# Computed substitution energy, maximum gap near the Fermi level and change in volume per atom for chlorine-doped crystals that contain selenium

This table brings together 11 chlorine-doped crystals that contain selenium and their substitution energy, maximum gap near the Fermi level and change in volume per atom. The numbers come from r2SCAN calculations run in VASP 6.6.1.

\begin{tabular}{lrrrrr}
\hline
crystal & crystal structure & defect & substitution energy (eV) & max. gap near the Fermi level (eV) & change in volume (\%) \\
\hline
Cd3SeS2 & P3m1 & Cl-doped, cell of 24 atoms & 0.584 & 1.021 & 2.43 \\
ZnCd5Se3S3 & P3m1 & Cl-doped, cell of 36 atoms & 0.695 & 0.961 & 1.74 \\
Mg3TeSeS & Imm2 & Cl-doped, cell of 30 atoms & 1.722 & 2.339 & 1.71 \\
Zn6TeSe3S2 & Pm & Cl-doped, cell of 24 atoms & 1.436 & 1.090 & 1.60 \\
Cd4Te3Se & Pmm2 & Cl-doped, cell of 32 atoms & 0.695 & 0.903 & 1.49 \\
Cd2HgSe3 & I-4m2 & Cl-doped, cell of 30 atoms & 0.167 & 0.389 & 1.33 \\
Cd4TeSeS2 & Pmm2 & Cl-doped, cell of 32 atoms & 0.489 & 0.722 & 1.16 \\
MgSe & wurtzite & Cl-doped, cell of 36 atoms & 1.751 & 3.177 & 0.82 \\
Mg4Te3Se & P-4m2 & Cl-doped, cell of 32 atoms & 1.490 & 2.523 & 0.50 \\
PbSe & rock salt & Cl-doped, cell of 32 atoms & -0.109 & 0.431 & 0.30 \\
SrSe & rock salt & Cl-doped, cell of 32 atoms & 0.795 & 2.693 & -0.93 \\
\hline
\end{tabular}

Looking down the change in volume per atom column, the largest value belongs to Cl-doped Cd3SeS2 (2.43 %) and the smallest to Cl-doped SrSe (-0.93 %). Sorting by maximum gap near the Fermi level leaves the change in volume per atom scattered without a clear pattern. If we split the table, the 5 crystals that contain sulfur come to a mean change in volume per atom of 1.73 %, against 0.58 % for all others. These are neutral defects. The energies listed are for atoms exchanged with the pure elements.